Effective hole mass and density of crystals of space group Amm2

Here are effective hole mass and density of 17 crystals of space group Amm2. Every number comes from a PBEsol calculation in VASP.

| crystal | hole mass (mₑ) | density (g/cm³) |
|---|---|---|
| SnPbBiSbCl2O4 | 1.903 | 7.13 |
| Cd2Ag2AsPO8 | 1.944 | 6.21 |
| Sc3Al2GaN6 | 0.404 | 4.04 |
| Al2Ga2AsP3 | 0.230 | 3.59 |
| Na4CrSO8 | 3.889 | 2.76 |
| NaLaHf2O6 | 1.387 | 7.57 |
| ScBi3S2O4 | 0.557 | 8.02 |
| AlGa2In3N6 | 0.508 | 7.52 |
| Ca8Bi3SbO2 | 0.195 | 5.10 |
| Sc2Al3InN6 | 0.664 | 5.04 |
| RbTlAu2O4 | 2.989 | 7.60 |
| In2BrCl | 0.263 | 4.94 |
| SrHf2PbSe6 | 0.256 | 7.13 |
| Zn4Te2SeS | 0.201 | 5.37 |
| ScTaGe2O6 | 0.797 | 5.86 |
| MgHfTiO5 | 3.008 | 5.62 |
| SrTi2PbO6 | 0.623 | 6.69 |

The density of ScBi3S2O4 is the highest in the set (8.02 g/cm³), and that of Na4CrSO8 is the lowest (2.76 g/cm³). Knowing the density of a crystal here tells you little about its effective hole mass. With density at 7.52 g/cm³ and 7.60 g/cm³, AlGa2In3N6 and RbTlAu2O4 are almost equal there, yet their effective hole mass differs: 0.508 mₑ against 2.989 mₑ.

Caveat: the calculations say nothing about synthesis. Some of these crystals exist only on paper.